**Point defects in crystals that contain oxygen: maximum shift of a host atom and outward shift of the neighbours**

The table lists maximum shift of a host atom and outward shift of the neighbours for 15 point defects in crystals that contain oxygen. All values were calculated with PET-OMat-S in UPET.

<table>
<tr><th>crystal</th><th>crystal structure</th><th>defect</th><th>max. shift of a host atom (Å)</th><th>mean outward shift of neighbours (Å)</th></tr>
<tr><td>PbTiO3</td><td>P4mm</td><td>Ti vacancy, cell of 29 atoms</td><td>1.365</td><td>1.1</td></tr>
<tr><td>CaMo2PbO8</td><td>I-4</td><td>Ca-on-Mo antisite (site 2 of 2), cell of 24 atoms</td><td>0.652</td><td>0.5</td></tr>
<tr><td>Na2Cu2TeO6</td><td>C2/m</td><td>Te-on-Cu antisite, cell of 33 atoms</td><td>0.482</td><td>0.2</td></tr>
<tr><td>WMoO6</td><td>P2_1</td><td>O vacancy (site 1 of 12), cell of 31 atoms</td><td>0.438</td><td>0.4</td></tr>
<tr><td>MnCO3</td><td>R-3c</td><td>C vacancy, cell of 39 atoms</td><td>0.423</td><td>0.3</td></tr>
<tr><td>ScGaIn2O6</td><td>R3</td><td>In vacancy (site 1 of 2), cell of 39 atoms</td><td>0.405</td><td>0.2</td></tr>
<tr><td>SiO2</td><td>P6_322</td><td>O vacancy (site 2 of 2), cell of 35 atoms</td><td>0.354</td><td>-0.4</td></tr>
<tr><td>Y2O3</td><td>P6/mmm</td><td>Y vacancy, cell of 29 atoms</td><td>0.282</td><td>0.1</td></tr>
<tr><td>Ba2CaMoO6</td><td>I4/m</td><td>Ba vacancy, cell of 39 atoms</td><td>0.263</td><td>0.1</td></tr>
<tr><td>MgZn5O6</td><td>P3m1</td><td>O vacancy (site 4 of 6), cell of 35 atoms</td><td>0.256</td><td>-0.2</td></tr>
<tr><td>ZnCO3</td><td>R-3c</td><td>Zn vacancy, cell of 39 atoms</td><td>0.207</td><td>0.2</td></tr>
<tr><td>LaAlO3</td><td>I4/mcm</td><td>La vacancy, cell of 39 atoms</td><td>0.201</td><td>0.1</td></tr>
<tr><td>AlInO3</td><td>P6_3/mmc</td><td>Al-on-In antisite, cell of 40 atoms</td><td>0.187</td><td>-0.2</td></tr>
<tr><td>ZnBe3O4</td><td>I-42m</td><td>Zn vacancy, +0.5% biaxial strain in the (001) plane, cell of 39 atoms</td><td>0.057</td><td>0.0</td></tr>
<tr><td>NiAs2O6</td><td>P-31m</td><td>Ni-on-As antisite, cell of 27 atoms</td><td>0.041</td><td>0.0</td></tr>
</table>

- The largest maximum shift of a host atom belongs to the Ti vacancy in PbTiO3 (1.365 Å), and the smallest maximum shift of a host atom to the Ni-on-As antisite in NiAs2O6 (0.041 Å).
- Where the outward shift of the neighbours is larger, the maximum shift of a host atom is mostly larger too.
- The La vacancy in LaAlO3 and the O vacancy in SiO2 go against this. The La vacancy in LaAlO3 has the larger outward shift of the neighbours (0.1 Å against -0.4 Å) but the smaller maximum shift of a host atom (0.201 Å against 0.354 Å).
- The Zn vacancy in ZnCO3 and the Y vacancy in Y2O3 likewise go against the tendency. With 0.2 Å, the Zn vacancy in ZnCO3 has the larger outward shift of the neighbours of the two. The Y vacancy in Y2O3 has 0.1 Å. Yet the maximum shift of a host atom of the Zn vacancy in ZnCO3, 0.207 Å, is smaller than that of the Y vacancy in Y2O3, 0.282 Å.